The table below lists the defect formation energy, density of states near the Fermi level and maximum shift of a host atom of 17 carbon interstitials, all calculated with r2SCAN in VASP 6.6.1.

\begin{tabular}{lrrrrr}
\hline
crystal & crystal structure & defect & defect formation energy (eV) & DOS within 0.4 eV of the Fermi level (states/eV per atom) & max. shift of a host atom (Å) \\
\hline
Hf4CN3 & I4/mmm & C interstitial, cell of 33 atoms & 4.627 & 0.213 & 1.404 \\
Si3C & P3m1 & C interstitial, cell of 37 atoms & 0.054 & 0.162 & 1.188 \\
CaSi2 & R-3m & C interstitial, cell of 25 atoms & 2.305 & 0.150 & 0.643 \\
Si4GeC & P3m1 & C interstitial, cell of 25 atoms & 2.582 & 0.186 & 0.640 \\
Zr6CN5 & P-3m1 & C interstitial, cell of 37 atoms & 4.041 & 0.275 & 0.632 \\
TaNbVC3 & P3m1 & C interstitial, cell of 25 atoms & 3.632 & 0.387 & 0.471 \\
AlRu & CsCl type & C interstitial, cell of 33 atoms & 1.167 & 0.547 & 0.429 \\
CaAl2 & cubic Laves & C interstitial, cell of 25 atoms & 1.449 & 0.391 & 0.352 \\
SrCa3 & Cu3Au type & C interstitial, cell of 33 atoms & 0.401 & 1.053 & 0.285 \\
TaGe2 & P6\_222 & C interstitial, cell of 28 atoms & 3.661 & 0.292 & 0.281 \\
Cd & hcp & C interstitial, cell of 37 atoms & 3.971 & 0.301 & 0.219 \\
VB2 & P6/mmm & C interstitial, cell of 25 atoms & 6.130 & 0.343 & 0.194 \\
TiSi & Pnma & C interstitial, cell of 33 atoms & 1.707 & 0.397 & 0.175 \\
TaNbCN & P3m1 & C interstitial, cell of 37 atoms & 0.845 & 0.363 & 0.102 \\
Co & fcc & C interstitial, cell of 28 atoms & 1.656 & 0.844 & 0.096 \\
CdPt3 & Cu3Au type & C interstitial, cell of 33 atoms & 0.920 & 0.735 & 0.071 \\
Pd & P6\_3/mmc & C interstitial, cell of 37 atoms & 0.347 & 1.586 & 0.057 \\
\hline
\end{tabular}

On the whole, the maximum shift of a host atom and the density of states near the Fermi level run against each other: where the maximum shift of a host atom is larger, the density of states near the Fermi level tends to be lower. An exception to this trend shows up with the C interstitial in AlRu and the C interstitial in VB2. Although the C interstitial in AlRu has the larger maximum shift of a host atom of the two (0.429 Å against 0.194 Å), its density of states near the Fermi level is higher, at 0.547 states/eV per atom against 0.343 states/eV per atom. The same happens with the C interstitial in SrCa3 and the C interstitial in TaNbCN. Although the C interstitial in SrCa3 has the larger maximum shift of a host atom of the two (0.285 Å versus 0.102 Å), its density of states near the Fermi level is higher, with 1.053 states/eV per atom for the C interstitial in SrCa3 against 0.363 states/eV per atom for the C interstitial in TaNbCN. Splitting the table helps here: crystals that contain carbon (6 of them) average 0.739 Å in maximum shift of a host atom, the remaining ones 0.255 Å. The energies below are for neutral defects, taking the pure elements as the source and sink of atoms.